## Minimum direct gap, mean nearest-neighbour distance, density and effective electron mass of crystals that contain hafnium

Below are 11 crystals that contain hafnium. For each, minimum direct gap, mean nearest-neighbour distance, density and effective electron mass were calculated with PBEsol, using CP2K 2026.2.

\begin{tabular}{lrrrr}
\hline
crystal & minimum direct gap (eV) & mean nearest-neighbour distance (Å) & density (g/cm³) & electron mass (mₑ) \\
\hline
HfTi3O8 (C222) & 2.25 & 1.94 & 5.2 & 0.638 \\
Zr2HfTiO8 (C222) & 2.96 & 2.00 & 5.6 & 0.799 \\
ZrHfGe2O8 (Cm) & 3.03 & 1.95 & 6.0 & 0.560 \\
RbHf2AlO6 (P4/mmm) & 2.64 & 2.02 & 6.7 & 0.466 \\
Sr2HfSnO6 (I4/m) & 3.83 & 2.17 & 6.9 & 0.382 \\
HfGe3O8 (P2/m) & 1.17 & 1.94 & 7.0 & 0.240 \\
Ba2ZrHfO6 (Fm-3m) & 3.23 & 2.25 & 7.3 & 0.469 \\
ZrHf3O8 (C222) & 4.28 & 2.05 & 7.5 & 0.607 \\
Hf2GeN4 (P2\_1/m) & 1.52 & 1.95 & 7.9 & 0.414 \\
HfGeN2 (R3m) & 1.43 & 2.02 & 8.8 & 0.507 \\
Zr2Hf3O10 (I4/mmm) & 3.59 & 2.17 & 9.2 & 0.919 \\
\hline
\end{tabular}

A larger mean nearest-neighbour distance mostly goes with a larger minimum direct gap. Ba2ZrHfO6 and ZrHf3O8 break the trend. The mean nearest-neighbour distance is larger for Ba2ZrHfO6 (2.25 Å) than for ZrHf3O8 (2.05 Å). The minimum direct gap is smaller for Ba2ZrHfO6 (3.23 eV) than for ZrHf3O8 (4.28 eV). ZrHfGe2O8 and HfGe3O8 have nearly the same mean nearest-neighbour distance, 1.95 Å and 1.94 Å. Their minimum direct gap differs clearly: 3.03 eV against 1.17 eV.